## Calculated degree of spin polarisation near the Fermi level and maximum atomic spin moment of crystals that contain titanium

This table gives calculated degree of spin polarisation near the Fermi level and maximum atomic spin moment for 12 crystals that contain titanium. The calculations used WC and were run in SIESTA. The crystal structures were relaxed beforehand with PBE. Values of the mean atomic mass come from the chemical formula alone and are not outputs of the calculations.

<table>
<tr><th>crystal</th><th>structure</th><th>mean atomic mass (u)</th><th>degree of spin polarisation (%)</th><th>max. spin moment of an atom (μB)</th></tr>
<tr><td>TiAl4Co2Mo</td><td>Pmm2</td><td>46.20</td><td>13</td><td>1.0</td></tr>
<tr><td>LuScTi2O6</td><td>P-3m1</td><td>41.17</td><td>46</td><td>0.3</td></tr>
<tr><td>ZrTiNbO6</td><td>P3m1</td><td>36.44</td><td>97</td><td>0.5</td></tr>
<tr><td>TiRuO4</td><td>Cmmm</td><td>35.49</td><td>36</td><td>0.8</td></tr>
<tr><td>TiCrO4</td><td>Cmmm</td><td>27.31</td><td>100</td><td>2.0</td></tr>
<tr><td>YTiAl2O6</td><td>P-3m1</td><td>28.67</td><td>100</td><td>0.9</td></tr>
<tr><td>TiFeSb4</td><td>I422</td><td>98.46</td><td>28</td><td>2.4</td></tr>
<tr><td>TiVO4</td><td>Imm2</td><td>27.13</td><td>95</td><td>0.9</td></tr>
<tr><td>Zr2TiSe6</td><td>Immm</td><td>78.24</td><td>65</td><td>0.6</td></tr>
<tr><td>TiTaO4</td><td>Cmmm</td><td>48.80</td><td>51</td><td>0.5</td></tr>
<tr><td>Zr2TiS6</td><td>Immm</td><td>46.96</td><td>55</td><td>0.3</td></tr>
<tr><td>TiVO4</td><td>I-4m2</td><td>27.13</td><td>96</td><td>0.9</td></tr>
</table>

Although the mean atomic mass of TiCrO4 (27.31 u) is close to that of TiVO4 (Imm2) (27.13 u), the two crystals differ markedly in maximum atomic spin moment, with 2.0 μB and 0.9 μB. The mean atomic mass and the maximum atomic spin moment of these crystals show no evident connection. Taken as a group, the 3 crystals that contain zirconium average 0.5 μB in maximum atomic spin moment. The others average 1.1 μB.